# Calculated maximum shift of a host atom, outward shift of the neighbours and defect formation energy for point defects in crystals that contain indium

The table lists the maximum shift of a host atom, outward shift of the neighbours and defect formation energy of 10 point defects in crystals that contain indium, calculated with SevenNet-0+D3(BJ) in SevenNet 0.13.0.

\begin{tabular}{lrrrrr}
\hline
crystal & crystal structure & defect & max. shift of a host atom (Å) & mean outward shift of neighbours (Å) & defect formation energy (eV) \\
\hline
GaInSeS & P3m1 & In vacancy (next to 1 In and 3 S), cell of 47 atoms & 1.34 & -0.77 & 1.848 \\
In6As5P & Cm & As vacancy (site 2 of 5), cell of 35 atoms & 0.58 & -0.53 & 1.352 \\
InAs & zinc blende & As vacancy, cell of 31 atoms & 0.53 & -0.53 & 0.955 \\
Al2GaInN4 & Cm & Ga vacancy (site 1 of 2), cell of 31 atoms & 0.29 & 0.23 & 7.481 \\
In2AsP & Pm & P-on-In antisite (site 6 of 6), cell of 24 atoms & 0.24 & -0.22 & 0.997 \\
AlIn3N4 & Pm & Al-on-In antisite (site 2 of 3), cell of 32 atoms & 0.23 & -0.22 & -2.972 \\
Al2Ga3InN6 & P3m1 & N vacancy (site 4 of 6), cell of 35 atoms & 0.21 & -0.03 & 3.988 \\
AlInO3 & P6\_3/mmc & In vacancy, cell of 29 atoms & 0.20 & 0.20 & 8.057 \\
In3As2P & I-4m2 & In-on-P antisite, −1.5\% biaxial strain in the (001) plane, cell of 30 atoms & 0.18 & 0.18 & 1.520 \\
AlInP2 & P-4m2 & P-on-Al antisite, cell of 32 atoms & 0.07 & -0.07 & 1.656 \\
\hline
\end{tabular}

There is an inverse tendency: where the outward shift of the neighbours is larger, the maximum shift of a host atom is usually smaller. The tendency does not hold for the Ga vacancy in Al2GaInN4 and the P-on-Al antisite in AlInP2. Although the Ga vacancy in Al2GaInN4 has a larger outward shift of the neighbours (0.23 Å against -0.07 Å), its maximum shift of a host atom is larger (0.29 Å against 0.07 Å). All defects are neutral. Their energies refer to atoms exchanged with the pure elements.